Calculated band gaps of crystals of space group P2/m that contain iodine

The following table reports calculated band gaps for 9 crystals of space group P2/m that contain iodine, obtained with LDA in GPAW 26.7.0. The structures entering the calculations were taken from an earlier relaxation with PBE+D3(BJ). The column for the mean atomic mass contains values derived from the chemical formulae, not from the calculations.

| crystal | band gap (eV) | mean atomic mass (u) |
|---|---|---|
| ZrSnAs2I2 | 0.00 | 102 |
| NbInP2I2 | 0.00 | 87 |
| LiInI2Br2 | 1.24 | 89 |
| MnPbI2Cl2 | 1.28 | 98 |
| SnPbI4 | 1.74 | 139 |
| MgZnI4 | 1.82 | 100 |
| SnPb3I8 | 1.84 | 146 |
| CdPbI4 | 2.04 | 138 |
| CaPbI4 | 2.68 | 126 |

- A higher mean atomic mass is, for most of the crystals, accompanied by a larger band gap.
- This trend is not without exceptions. ZrSnAs2I2 has a higher mean atomic mass than MnPbI2Cl2 (102 u against 98 u), yet its band gap is smaller (0.00 eV against 1.28 eV).
- The mean band gap is 1.92 eV among the 5 crystals that contain lead and 0.77 eV among the remaining ones.